## Computed mean nearest-neighbour distance and density of states near the Fermi level for crystals of space group P6_3/mmc

Below are 9 crystals of space group P6_3/mmc. For each one the table gives the mean nearest-neighbour distance and density of states near the Fermi level, as calculated with optB86b-vdW in VASP.

\begin{tabular}{lrr}
\hline
crystal & mean nearest-neighbour distance (Å) & DOS within 0.2 eV of the Fermi level (states/eV per atom) \\
\hline
TaSe2 & 2.606 & 0.80 \\
MnGaPt & 2.560 & 0.60 \\
NbN & 2.225 & 0.57 \\
W2N3 & 2.059 & 0.40 \\
Au & 2.899 & 0.29 \\
Ag & 2.889 & 0.28 \\
InAg2 & 2.800 & 0.25 \\
AgSiB & 2.280 & 0.16 \\
ZrC & 2.237 & 0.10 \\
\hline
\end{tabular}

The largest mean nearest-neighbour distance in the table belongs to Au (2.899 Å). The smallest mean nearest-neighbour distance belongs to W2N3 (2.059 Å). For these crystals, density of states near the Fermi level and mean nearest-neighbour distance do not follow each other in any clear way.